Calculations with r2SCAN, performed in VASP 6.6.1, provide the Young's modulus, density, transverse speed of sound and longitudinal speed of sound of the 8 crystals that contain tin gathered in the following table.

| crystal | structure | Young's modulus (GPa) | density (g/cm³) | transverse speed of sound (km/s) | longitudinal speed of sound (km/s) |
|---|---|---|---|---|---|
| MgNi2Sn | Heusler | 144 | 7.58 | 2.69 | 5.2 |
| SnPb2Se3 | P-3m1 | 76 | 7.41 | 2.03 | 3.5 |
| GeSnSe2 | P4/mmm | 93 | 5.86 | 2.54 | 4.3 |
| Cd2SnPbP4 | I-4 | 75 | 5.33 | 2.33 | 4.3 |
| Sn2SeS3 | R-3m | 69 | 4.65 | 2.46 | 4.2 |
| Si2GeSn | Fmm2 | 98 | 4.05 | 3.11 | 5.4 |
| Ca3SnO | Pm-3m | 120 | 3.76 | 3.70 | 5.9 |
| Si3Sn | C2/m | 132 | 3.62 | 3.85 | 6.5 |

In most cases, a crystal with a higher density than another has a lower transverse speed of sound. An example of an exception is provided by MgNi2Sn and Cd2SnPbP4. The density is higher for MgNi2Sn (7.58 g/cm³) than for Cd2SnPbP4 (5.33 g/cm³), but the transverse speed of sound is higher for MgNi2Sn, at 2.69 km/s against 2.33 km/s. Among these crystals, MgNi2Sn has the highest density, at 7.58 g/cm³, while Si3Sn has the lowest, at 3.62 g/cm³.